# Density, Young's modulus and transverse speed of sound for a set of crystals of three elements

This entry collects calculated values of the density, Young's modulus and transverse speed of sound for 13 crystals of three elements. All calculations were carried out in UPET at the PET-MAD-S 1.6 level.

```
crystal          density (g/cm³)  Young's modulus (GPa)  transverse speed of sound (km/s)
ZrTi2N3 (Immm)               6.0                  357.7                               4.9
B3SbP2 (Imm2)                4.4                  295.2                               5.3
AlIrMo6 (Pm-3)              10.8                  292.7                               3.3
ZrHf2N2 (P2/m)              11.2                  254.3                               3.0
WSiAs (P4/nmm)              10.4                  214.3                               2.8
Si2P2O (Cmc2_1)              2.4                   90.3                               4.1
SnPbF4 (P4/mmm)              6.6                   61.1                               1.8
SnPb6Te7 (R-3m)              7.7                   51.9                               1.6
SrCa3Mg8 (P3m1)              1.9                   45.1                               3.1
Cs2Pd3S4 (Fmmm)              4.9                   29.4                               1.5
Ag2AuSb (P-3m1)             11.1                   26.6                               0.9
CsKSe3 (Cmc2_1)              3.9                   22.6                               1.5
Cs2LiBi (Cmcm)               4.3                   15.1                               1.2
```

The highest transverse speed of sound in the table belongs to B3SbP2 (5.3 km/s), the lowest to Ag2AuSb (0.9 km/s). Taken as a whole, the data suggest that a higher transverse speed of sound is usually accompanied by a higher Young's modulus.

An exception is Si2P2O compared with ZrHf2N2: its transverse speed of sound is higher, 4.1 km/s against 3.0 km/s, yet its Young's modulus, 90.3 GPa, is lower than the 254.3 GPa of ZrHf2N2. SrCa3Mg8 and WSiAs likewise depart from the tendency: SrCa3Mg8 has the higher transverse speed of sound (3.1 km/s against 2.8 km/s), but its Young's modulus of 45.1 GPa is lower than that of WSiAs, which is 214.3 GPa. For the subset of 3 crystals that contain caesium, the average transverse speed of sound amounts to 1.4 km/s, whereas the other crystals give an average of 3.1 km/s.